Here we list elastic constant C13, shear modulus and density for 17 crystals of space group P-3m1. The calculations used SevenNet-0 and were run in SevenNet.

| crystal | C13 (GPa) | shear modulus (GPa) | density (g/cm³) |
|---|---|---|---|
| LaYGa2O6 | 135.9 | 51.0 | 5.66 |
| LiTl2FeF6 | 11.1 | 5.2 | 5.98 |
| Ag3Br2F | 43.4 | 5.9 | 6.50 |
| CoNi2Ge6 | 94.0 | 18.1 | 7.25 |
| Ti4Ga2CN | 105.7 | 62.4 | 5.49 |
| CuAu5Sn6 | 61.6 | 9.6 | 10.57 |
| ScGaAu2S4 | 51.6 | 18.8 | 5.89 |
| Co2NiGe6 | 97.8 | 16.9 | 7.34 |
| In2Co3 | 85.4 | 23.0 | 8.46 |
| Nb4BP2C | 162.7 | 70.9 | 6.66 |
| YTiAl2O6 | 147.9 | 76.0 | 4.32 |
| GaMo4P2C | 207.5 | 51.8 | 7.72 |
| Cs2LiFeF6 | 7.7 | 7.0 | 4.01 |
| Ni3PdSi2 | 158.1 | 34.7 | 7.91 |
| Hf2CO | 116.8 | 70.2 | 13.01 |
| Ba2TiNbTe6 | 23.9 | 3.5 | 6.08 |
| TaNb2C3 | 231.3 | 132.8 | 9.79 |

Crystals with a higher elastic constant C13 mostly have a higher shear modulus as well. There are exceptions. GaMo4P2C is an exception. Its elastic constant C13 is higher than that of YTiAl2O6 (207.5 GPa against 147.9 GPa). Yet its shear modulus is lower: 51.8 GPa against 76.0 GPa. The highest shear modulus belongs to TaNb2C3 (132.8 GPa). The lowest shear modulus belongs to Ba2TiNbTe6 (3.5 GPa).